The table lists the layer spacing and density of states near the Fermi level of 15 sheets that contain molybdenum, calculated with PBE+D3(BJ) in VASP.

```
crystal        form  layer spacing (Å)  DOS within 0.2 eV of the Fermi level (states/eV per atom)
ReMo2S6    2 layers              5.988                                                       0.51
TiMoSe4    4 layers              6.257                                                       0.57
TaWMoS6    2 layers              5.926                                                       0.36
TaMoSe4    4 layers              6.234                                                       0.56
Mo2Te3Se   2 layers             13.141                                                       0.33
NbMoSeS3   2 layers              5.986                                                       0.48
MoAsI      5 layers              6.370                                                       0.36
MoSnSe2S2  2 layers              5.824                                                       0.34
MoPBr      4 layers              6.170                                                       0.36
Mo3Se4     2 layers             14.555                                                       0.59
WMoTe4     2 layers              6.824                                                       0.22
TaMoTe2S2  2 layers              6.767                                                       0.73
ReMoS4     3 layers              6.023                                                       0.48
MoSO       2 layers              7.842                                                       0.55
TiMo3Te8   2 layers             13.102                                                       0.41
```

The table shows no clear relation between density of states near the Fermi level and layer spacing. Averaged over the 3 crystals that contain tantalum, the density of states near the Fermi level is 0.55 states/eV per atom, against 0.43 states/eV per atom for the rest.